The table lists formation energy and lattice parameter a for 13 crystals of the CsCl type that contain gold, calculated with MACE-MPA-0 in MACE.

| crystal | formation energy (eV/atom) | a (Å) |
|---|---|---|
| RbAu | −0.286 | 4.1788 |
| AuSn | −0.058 | 3.5615 |
| InAu | −0.118 | 3.4864 |
| HfAu | −0.417 | 3.4047 |
| MgAu | −0.605 | 3.3015 |
| AuPd | −0.068 | 3.2316 |
| AuW | 0.791 | 3.2306 |
| AlAu | −0.264 | 3.2185 |
| MnAu | −0.039 | 3.2168 |
| AuIr | 0.640 | 3.1942 |
| ZnAu | −0.211 | 3.1852 |
| LiAu | −0.544 | 3.1336 |
| CuAu | −0.040 | 3.1158 |

The highest formation energy belongs to AuW (0.791 eV/atom), the lowest to MgAu (−0.605 eV/atom). No clear trend links lattice parameter a to formation energy in this table. Compare AuW and MnAu. Their lattice parameters a nearly match at 3.2306 Å and 3.2168 Å, while their formation energies stand clearly apart at 0.791 eV/atom and −0.039 eV/atom.